We calculated the mean nearest-neighbour distance and formation energy of 15 crystals that contain potassium with MACE-MPA-0 in MACE. The table reports the results. The column of mean atomic masses is taken from the formulas rather than computed.

```
crystal,mean nearest-neighbour distance (Å),formation energy (eV/atom),mean atomic mass (u)
KAlSiO4 (P31c),1.85,-2.9462,23
KScTi2O6 (Amm2),1.97,-3.0290,28
Cs2KScH6 (Fm-3m),2.34,-0.3566,36
KNbO3 (C2/m),2.13,-2.5172,36
KLaTi2O6 (Amm2),2.08,-3.2019,37
K4Zn3CdO6 (P1),2.20,-1.4186,40
KBaTiNbO6 (F-43m),2.18,-2.9029,41
K2TaNbO6 (Amm2),2.13,-2.7064,45
K2InCuCl6 (Fm-3m),2.74,-1.4165,47
K2ScTa2O8 (P4/mmm),2.22,-2.4985,47
K2Sn2O3 (R-3m),2.36,-1.5646,52
K2MoBr3Cl3 (R3m),2.71,-1.3960,58
KScPb2O6 (Amm2),2.19,-1.5885,59
KTa2AgO6 (P4/mmm),2.17,-2.4799,60
KEuAl2Au2 (Cm),2.82,-0.3480,106
```

At 2.82 Å, the mean nearest-neighbour distance of KEuAl2Au2 is the largest in the table. At the other end stands KAlSiO4, with 1.85 Å. The mean nearest-neighbour distance broadly follows the formation energy. KAlSiO4 and KLaTi2O6 form an exception. The formation energy of KAlSiO4 (-2.9462 eV/atom) is higher than that of KLaTi2O6 (-3.2019 eV/atom). Even so, the mean nearest-neighbour distance of KAlSiO4 (1.85 Å) is smaller than that of KLaTi2O6 (2.08 Å). The tendency also fails for Cs2KScH6 and K2InCuCl6. The formation energy is higher for Cs2KScH6 (-0.3566 eV/atom) than for K2InCuCl6 (-1.4165 eV/atom). The mean nearest-neighbour distance, by contrast, is smaller for Cs2KScH6 (2.34 Å) than for K2InCuCl6 (2.74 Å). K4Zn3CdO6 and K2InCuCl6 have nearly the same formation energy, -1.4186 eV/atom and -1.4165 eV/atom. Their mean nearest-neighbour distances differ clearly, at 2.20 Å and 2.74 Å.